**Formation energies across crystals of space group Pmm2**

The table below lists the formation energies of 10 crystals of space group Pmm2, calculated with rev-vdW-DF2 in Quantum ESPRESSO. Mean atomic masses are listed for reference. They follow from the formulas rather than from the calculations.

```
crystal     formation energy (eV/atom)  mean atomic mass (u)
TiWMo2Se8                        -0.70                  87.9
Al4B4SbN7                        -0.42                  23.2
TiPtMo2Te8                       -0.29                 121.3
W3MoTe6Se2                       -0.21                 130.9
Ga2B2PN3                         -0.07                  29.3
ReWMo2Te8                        -0.06                 131.9
Al3P5N8                           0.04                  21.7
Al3B5As8                          0.43                  45.9
Si3SnC4                           0.71                  31.4
SiPbC2                            0.83                  64.8
```

The formation energy ranges from -0.70 eV/atom for TiWMo2Se8 to 0.83 eV/atom for SiPbC2. Within this table there is no discernible connection between the mean atomic mass and the formation energy.